The ionisation energy, electron affinity and minimum direct gap listed here for 6 films that contain tellurium are calculated values. We obtained them with revPBE in Quantum ESPRESSO. The structures used here are not relaxed with the same method. They were relaxed earlier with PBEsol.

```
crystal           crystal structure                    film  ionisation energy (eV)  electron affinity (eV)  minimum direct gap (eV)
BiSb3Te4Se2(010)                 Cm                   8.4 Å                   4.754                    3.96                     0.84
SnPbTeSe(11-20)                 R3m                   8.7 Å                   4.442                    3.64                     0.87
ZnCdTeSe(110)                     –  9 Å, Se at the surface                   5.351                    3.97                     1.38
CdHgTeS(11-20)                    –  8 Å, Te at the surface                   5.296                    3.80                     1.50
CdTe(110)               zinc blende                   9.3 Å                   5.153                    3.59                     1.57
ZnCdTe2(110)                      –  9 Å, Te at the surface                   5.141                    3.41                     1.73
```

The largest minimum direct gap here is that of ZnCdTe2(110), 1.73 eV, and the smallest is that of BiSb3Te4Se2(010), 0.84 eV. The electron affinity and the minimum direct gap mostly move in opposite directions: a larger electron affinity usually comes with a smaller minimum direct gap. Compare ZnCdTeSe(110) with BiSb3Te4Se2(010). Although ZnCdTeSe(110) has the larger electron affinity (3.97 eV, against 3.96 eV), its minimum direct gap of 1.38 eV is larger than the 0.84 eV of BiSb3Te4Se2(010).